Crystals that contain platinum: volume per atom, elastic constant C11 and transverse speed of sound

Below are the volume per atom, elastic constant C11 and transverse speed of sound of 11 crystals that contain platinum, all calculated in UPET 0.3.1 at the PET-OMat-S level.

```
crystal      structure  volume per atom (Å³)  C11 (GPa)  transverse speed of sound (km/s)
PtP2              Pa-3                15.813      377.1                              3.65
CoNiPt            I4mm                12.594      359.8                              2.66
CoNiPt2           R-3m                13.513      358.1                              2.45
Fe2Ni2Pt          I4mm                12.297      342.5                              2.74
Al2PtIr         P4/mmm                14.261      316.6                              2.41
Pd2Pt7           P-31m                15.521      298.0                              1.47
Co3Ni2Pt      I4_1/amd                11.713      242.3                              2.85
CoPtGe    half-Heusler                15.204      223.7                              1.95
DyPtBi    half-Heusler                25.506      141.5                              1.90
MnPtAs    half-Heusler                18.086      139.5                              1.67
PtRhPb4           I422                23.741      103.4                              1.18
```

The elastic constant C11 mostly rises with the transverse speed of sound: a higher transverse speed of sound tends to come with a higher elastic constant C11. The trend fails for Co3Ni2Pt against CoNiPt2. With the higher transverse speed of sound (2.85 km/s against 2.45 km/s), Co3Ni2Pt has the lower elastic constant C11 (242.3 GPa against 358.1 GPa).

CoPtGe is another exception: its transverse speed of sound is higher than that of Pd2Pt7 (1.95 km/s against 1.47 km/s), yet its elastic constant C11 of 223.7 GPa is lower than the 298.0 GPa of Pd2Pt7. Mean elastic constant C11: 325.7 GPa for the 4 crystals that contain nickel, 228.5 GPa for the rest. The elastic constant C11 is highest for PtP2, at 377.1 GPa, and lowest for PtRhPb4, at 103.4 GPa.